Calculated values of minimum direct gap, ionisation energy and electron affinity are reported here for 17 films that contain chlorine. They were obtained with VASP at the r2SCAN level. Structural relaxation had been carried out with PBEsol before the present calculations.

| crystal | crystal structure | film | minimum direct gap (eV) | ionisation energy (eV) | electron affinity (eV) |
|---|---|---|---|---|---|
| SiGe2Cl(001) | – | 10 Å, H-capped, Cl at the surface | 1.04 | 6.042 | 5.0 |
| Li4NCl(11-20) | R-3m | 3.6 Å | 1.11 | 2.761 | 1.6 |
| Cd2PCl(11-20) | R3m | 8.6 Å | 1.34 | 5.535 | 4.2 |
| BaPbH2Cl2(100) | – | 9 Å, Pb at the surface | 2.65 | 5.143 | 2.6 |
| Cs2SnBrCl5(100) | I4mm | 14.8 Å | 2.81 | 7.338 | 4.5 |
| LiAgCl2(11-20) | R3m | 6.0 Å | 3.46 | 6.648 | 3.3 |
| K3S2Cl3O7(010) | – | 8 Å, S at the surface | 3.80 | 6.419 | 2.6 |
| PbCl2(110) | fluorite | 12.2 Å | 3.82 | 6.807 | 3.1 |
| BaHCl(100) | – | 9 Å, Ba at the surface | 4.09 | 5.016 | 0.9 |
| K2BrCl(11-20) | R-3m | 9.0 Å | 4.85 | 5.958 | 1.1 |
| Li4BrCl3(010) | C2/m | 5.5 Å | 5.13 | 6.446 | 1.3 |
| Na5Br2Cl3(100) | C2/m | 9.1 Å | 5.21 | 6.698 | 1.5 |
| CsRbCl2(110) | P4/mmm | 13.5 Å | 5.32 | 6.042 | 0.7 |
| KClO3(010) | – | 11 Å, O at the surface | 5.66 | 7.077 | 1.4 |
| BaCl2(001) | Pnma | 14.0 Å | 5.80 | 6.951 | 1.2 |
| BaSrCl4(101) | P4/mmm | 12.3 Å | 5.83 | 7.437 | 1.6 |
| NaLiCl2(110) | P4/mmm | 5.4 Å | 6.28 | 7.280 | 1.0 |

On the whole, the electron affinity tends to be smaller where the minimum direct gap is larger. The trend does not hold for BaSrCl4(101) and BaHCl(100). The minimum direct gap is larger for BaSrCl4(101) (5.83 eV) than for BaHCl(100) (4.09 eV), but the electron affinity of BaSrCl4(101), 1.6 eV, is larger than the 0.9 eV of BaHCl(100). NaLiCl2(110) shows the largest minimum direct gap of all entries, 6.28 eV. At the other end of the range lies SiGe2Cl(001), with 1.04 eV.